**Maximum gap near the Fermi level, distance to the site's neighbours and change in volume per atom in point defects in crystals that contain gallium**

The table lists maximum gap near the Fermi level, distance to the site's neighbours and change in volume per atom for 8 point defects in crystals that contain gallium. All values were calculated with r2SCAN in VASP.

| crystal | crystal structure | defect | max. gap near the Fermi level (eV) | mean distance to neighbours (Å) | change in volume (%) |
|---|---|---|---|---|---|
| AlGa2As3 | P3m1 | Be-doped, cell of 36 atoms | 1.29 | 2.29 | -1.6 |
| GaAs | wurtzite | P-doped, cell of 36 atoms | 1.03 | 2.38 | -1.0 |
| AlGa2In2P5 | Cm | Mg-doped, cell of 30 atoms | 1.81 | 2.50 | -0.5 |
| GaAlN2 | P3m1 | Si-doped, cell of 36 atoms | 3.40 | 1.77 | 0.0 |
| GaAl3N4 | Pm | Si-doped, cell of 32 atoms | 4.00 | 1.78 | 0.3 |
| AlGaIn2P4 | P-4m2 | 12.5% Sn | 1.45 | 2.58 | 0.6 |
| AlGa2Sb3 | Cm | 16.7% Te | 0.50 | 2.76 | 2.4 |
| Al7GaAs8 | P-4m2 | Pb-doped, cell of 32 atoms | 1.04 | 2.76 | 2.7 |

There is a tendency here. Crystals with a larger maximum gap near the Fermi level mostly show a smaller distance to the site's neighbours. Not every crystal fits. Mg-doped AlGa2In2P5 has a larger maximum gap near the Fermi level than Be-doped AlGa2As3 (1.81 eV against 1.29 eV), but a larger distance to the site's neighbours (2.50 Å against 2.29 Å). Split the table in two. The 3 crystals that contain arsenic average 1.12 eV in maximum gap near the Fermi level, the others 2.23 eV.